# Maximum zone-centre phonon frequency without LO shift and Poisson's ratio for a set of crystals of space group P-3m1

The table lists maximum zone-centre phonon frequency without LO shift and Poisson's ratio for 9 crystals of space group P-3m1. All values were calculated with PBEsol in the unnamed code. Calculations of this kind do not show whether all of these crystals can be made. Some exist only on paper.

| crystal | max. phonon at Γ, no LO shift (cm⁻¹) | Poisson's ratio |
|---|---|---|
| Na2PdC2 | 1855 | 0.3062 |
| ScInN2 | 558 | 0.3260 |
| SrCaCu2P2 | 293 | 0.2235 |
| Ba3Zr2TiO9 | 782 | 0.2475 |
| TaNbC2 | 622 | 0.2646 |
| ZrTiC2 | 691 | 0.2194 |
| WMo3N4 | 610 | 0.2527 |
| Hf2NbCN2 | 647 | 0.2336 |
| Ba3HfTi2O9 | 777 | 0.2384 |

We find no clear trend of the maximum zone-centre phonon frequency without LO shift with the Poisson's ratio in this set. The maximum zone-centre phonon frequency without LO shift ranges from 293 cm⁻¹ for SrCaCu2P2 to 1855 cm⁻¹ for Na2PdC2.